Calculated values of work function and surface energy for films with (001) faces that contain tungsten

The table below gives the work function and surface energy for 12 films with (001) faces that contain tungsten. All values were obtained from PBE calculations carried out in SIESTA.

<table>
<tr><th>crystal</th><th>crystal structure</th><th>film</th><th>work function (eV)</th><th>surface energy (J/m²)</th></tr>
<tr><td>W2MoSi6(001)</td><td>Immm</td><td>9.7 Å</td><td>4.7</td><td>2.8</td></tr>
<tr><td>TaW2(001)</td><td>Fmmm</td><td>6.7 Å</td><td>4.5</td><td>3.5</td></tr>
<tr><td>Ni4W(001)</td><td>I4/m</td><td>5.3 Å</td><td>4.3</td><td>3.1</td></tr>
<tr><td>WGe(001)</td><td>P2_13</td><td>7.5 Å</td><td>4.1</td><td>1.7</td></tr>
<tr><td>NbWMo(001)</td><td>Cmcm</td><td>4.6 Å</td><td>4.1</td><td>2.9</td></tr>
<tr><td>CoWP(001)</td><td>Pnma</td><td>10.1 Å</td><td>4.0</td><td>2.6</td></tr>
<tr><td>W(001)</td><td>bcc</td><td>8.0 Å</td><td>3.6</td><td>4.3</td></tr>
<tr><td>W2Mo(001)</td><td>I4/mmm</td><td>14.2 Å</td><td>3.4</td><td>4.2</td></tr>
<tr><td>W2Mo5(001)</td><td>C2/m</td><td>15.7 Å</td><td>3.3</td><td>3.3</td></tr>
<tr><td>W3Mo4(001)</td><td>C2/m</td><td>5.2 Å</td><td>3.3</td><td>3.3</td></tr>
<tr><td>TiW2(001)</td><td>C2/m</td><td>9.0 Å</td><td>2.6</td><td>3.0</td></tr>
<tr><td>HfWO4(001)</td><td>P2_1</td><td>5.2 Å</td><td>1.7</td><td>2.1</td></tr>
</table>

With a surface energy of 4.3 J/m², W(001) stands at the upper end of the range, while WGe(001), at 1.7 J/m², marks the lower end. No systematic correlation between the surface energy and the work function is apparent in these data.